The table below covers 12 crystals of three elements. For each one it gives the minimum optical phonon frequency, shear modulus and mean nearest-neighbour distance as I computed them with MACE-MPA-0 in MACE 0.3.16.

\begin{tabular}{lrrrr}
\hline
crystal & structure & min. optical phonon at Γ (cm⁻¹) & shear modulus (GPa) & mean nearest-neighbour distance (Å) \\
\hline
GaRh5P & P4/mmm & 81 & 80.63 & 2.48 \\
AgPdSn8 & C222 & 22 & 7.05 & 2.84 \\
TaAlB4 & Pmmm & 161 & 144.55 & 1.96 \\
TaW2Mo & P4/mmm & 132 & 122.48 & 2.77 \\
BeCuO2 & I-42d & 66 & 52.00 & 1.74 \\
Ta3V3B8 & Cm & 144 & 220.87 & 2.01 \\
NbVS4 & Cmmm & 43 & 24.55 & 2.36 \\
Cr2FeTe4 & spinel & 61 & 18.69 & 2.65 \\
Co3Ag2Ru & P3m1 & 40 & 58.44 & 2.54 \\
FePdSi2 & P2\_1 & 91 & 80.91 & 2.35 \\
TiAlCu & Imma & 88 & 70.41 & 2.61 \\
Zr3Hf2C5 & R-3m & 88 & 192.54 & 2.34 \\
\hline
\end{tabular}

Of all the entries, Ta3V3B8 comes out with the highest shear modulus (220.87 GPa), while the lowest shear modulus belongs to AgPdSn8 (7.05 GPa). As a rough trend, the entries with a higher shear modulus also have a higher minimum optical phonon frequency. I'd point to Co3Ag2Ru and Cr2FeTe4 as one exception. The shear modulus is 58.44 GPa for Co3Ag2Ru and 18.69 GPa for Cr2FeTe4, while the minimum optical phonon frequency is 40 cm⁻¹ for Co3Ag2Ru and 61 cm⁻¹ for Cr2FeTe4, so the minimum optical phonon frequency of Co3Ag2Ru is lower despite its higher shear modulus. The mean shear modulus is 162.63 GPa among the 3 crystals that contain tantalum, against 65.02 GPa among those that don't.